## Computed surface energy, mean nearest-neighbour distance and work function for films with (100) faces

The following table gives calculated surface energy, mean nearest-neighbour distance and work function for 16 films with (100) faces. The calculations used r2SCAN and were carried out in the unnamed plane-wave code.

\begin{tabular}{lrrrrr}
\hline
crystal & crystal structure & film & surface energy (J/m²) & mean nearest-neighbour distance (Å) & work function (eV) \\
\hline
Ti2N(100) & I4\_1/amd & 6.2 Å & 1.99 & 2.02 & 3.17 \\
Ti3CN2(100) & C2/m & 13.5 Å & 3.49 & 2.06 & 3.51 \\
LaNi2P2(100) & I4/mmm & 4.0 Å & 1.34 & 2.32 & 3.41 \\
CoIrSiGe(100) & P2\_1 & 4.7 Å & 1.24 & 2.36 & 4.70 \\
LaNiSi(100) & I4\_1md & 4.2 Å & 1.34 & 2.46 & 2.59 \\
Al2Pt(100) & I4/mcm & 6.1 Å & 1.55 & 2.48 & 3.81 \\
PtRu3(100) & Imm2 & 5.4 Å & 3.01 & 2.51 & 4.78 \\
Ag2Mo3(100) & C2/m & 13.6 Å & 2.60 & 2.52 & 4.00 \\
NbSi2(100) & I4/mmm & 4.9 Å & 2.33 & 2.56 & 4.32 \\
AlCuAg(100) & Imm2 & 4.5 Å & 1.42 & 2.57 & 4.31 \\
Zn3Ru(100) & I4/mmm & 5.6 Å & 1.86 & 2.57 & 4.50 \\
WMo(100) & C2/m & 8.9 Å & 3.28 & 2.67 & 4.74 \\
TaPd8(100) & I4/mmm & 12.4 Å & 1.94 & 2.69 & 4.67 \\
TiAu4(100) & I4/m & 9.7 Å & 1.65 & 2.75 & 5.04 \\
AlAg8(100) & I4/mmm & 12.8 Å & 1.06 & 2.81 & 4.13 \\
YScPb(100) & I4/mmm & 6.7 Å & 1.26 & 3.13 & 3.50 \\
\hline
\end{tabular}

The surface energy spans a range from 1.06 J/m² for AlAg8(100) up to 3.49 J/m² for Ti3CN2(100). The surface energy and the work function of these crystals do not follow each other in any clear way. CoIrSiGe(100) and YScPb(100) are close in surface energy, at 1.24 J/m² and 1.26 J/m², while their work function differs noticeably: 4.70 eV for CoIrSiGe(100), 3.50 eV for YScPb(100). Splitting the table by whether the crystals contain aluminium gives a mean surface energy of 1.34 J/m² for those 3 crystals and 2.10 J/m² for the rest.